Using Quantum ESPRESSO 7.5, the mean nearest-neighbour distance, density of states near the Fermi level and band gap were calculated at the PBE level for 12 crystals of space group P4/mbm, and the values are summarised in the following table. Mean atomic masses were computed from the chemical formulae and do not depend on the calculations.

```
crystal   mean atomic mass (u)  mean nearest-neighbour distance (Å)  DOS within 0.2 eV of the Fermi level (states/eV per atom)  band gap (eV)
V3B2                        35                                2.088                                                      0.360           0.00
Nb3B2                       60                                2.230                                                      0.293           0.00
Sc2InNi2                    64                                2.655                                                      0.627           0.00
La2InNi2                   102                                2.824                                                      0.697           0.00
Mo3B2                       62                                2.199                                                      0.542           0.00
Hf2Ni2Sn                   119                                2.644                                                      0.436           0.00
La3Si2                      95                                2.910                                                      1.113           0.00
Zr2CrB2                     51                                2.242                                                      0.741           0.00
La2InCu2                   104                                2.879                                                      0.767           0.00
Hf2AlNi2                   100                                2.598                                                      0.657           0.00
Sr2Pb3                     159                                3.277                                                      0.582           0.00
LiSc2Ga2                    47                                2.727                                                      0.743           0.00
```

Values of the mean nearest-neighbour distance range from 2.088 Å for V3B2 to 3.277 Å for Sr2Pb3. Broadly speaking, the mean atomic mass follows the mean nearest-neighbour distance: where one is larger, the other is usually higher. This tendency is not without exceptions. La3Si2 has a larger mean nearest-neighbour distance than Hf2Ni2Sn (2.910 Å against 2.644 Å), yet its mean atomic mass is lower (95 u against 119 u). Although their mean nearest-neighbour distances are nearly equal, at 2.655 Å for Sc2InNi2 and 2.644 Å for Hf2Ni2Sn, the two crystals differ markedly in mean atomic mass: 64 u against 119 u.